The table below gives the minimum direct gaps of 8 crystals that contain indium, calculated with AM05 in Elk 10.4.9. All crystal structures were relaxed beforehand with PBEsol. Unlike the other values, the mean atomic mass is fixed by the formula and was not calculated.

```
crystal      structure  minimum direct gap (eV)  mean atomic mass (u)
In4AsP3          I-42m                    0.395                    78
Al2In4As3P3       Pmm2                    0.697                    69
InP           wurtzite                    0.733                    73
In2AsP           P-4m2                    0.158                    84
Al3InN4           P3m1                    1.467                    31
ScInN2            P3m1                    1.524                    47
GaInP2           P-4m2                    0.988                    62
ZnIn2S4            I-4                    1.618                    60
```

On the whole, a higher mean atomic mass goes with a smaller minimum direct gap. One departure from the tendency involves ZnIn2S4 and Al3InN4. Although ZnIn2S4 has the higher mean atomic mass of the two, at 60 u against 31 u, its minimum direct gap of 1.618 eV is larger than the 1.467 eV of Al3InN4.

At 1.618 eV, the minimum direct gap of ZnIn2S4 is the largest in the table. The minimum direct gap of In2AsP, at 0.158 eV, is the smallest. Taking the 5 crystals that contain phosphorus separately gives a mean minimum direct gap of 0.594 eV, while the remaining crystals average 1.536 eV.